We ran PBE calculations in GPAW for 10 crystals that contain titanium, and the table shows the resulting Fermi velocity and density of states near the Fermi level. Structure relaxation was done in an earlier step, using PBEsol.

| crystal | mean Fermi velocity (×10⁵ m/s) | DOS within 0.2 eV of the Fermi level (states/eV per atom) |
|---|---|---|
| TiTaSi2 (Immm) | 5.52 | 0.5 |
| TiC2 (P6/mmm) | 5.11 | 0.3 |
| HfTiGe2 (Amm2) | 4.11 | 0.4 |
| HfTiSi2 (Cmmm) | 4.06 | 0.5 |
| HfTiO2 (R-3m) | 4.01 | 0.6 |
| TiCu (P4/nmm) | 3.94 | 0.6 |
| TiW2 (CdI2 type) | 3.76 | 1.0 |
| TiSi2 (fluorite) | 3.58 | 1.1 |
| TiAlCoCu (P4mm) | 3.02 | 0.7 |
| Ti2NCl (P-3m1) | 1.95 | 0.7 |

As a rule of thumb for this set, the higher the Fermi velocity, the lower the density of states near the Fermi level, with some exceptions. The trend does not hold for TiSi2 and Ti2NCl. TiSi2 has a higher Fermi velocity than Ti2NCl (3.58 ×10⁵ m/s and 1.95 ×10⁵ m/s). Its density of states near the Fermi level of 1.1 states/eV per atom is still higher than the 0.7 states/eV per atom of Ti2NCl. Of all entries, Ti2NCl has the lowest Fermi velocity and TiTaSi2 the highest, at 1.95 ×10⁵ m/s and 5.52 ×10⁵ m/s respectively.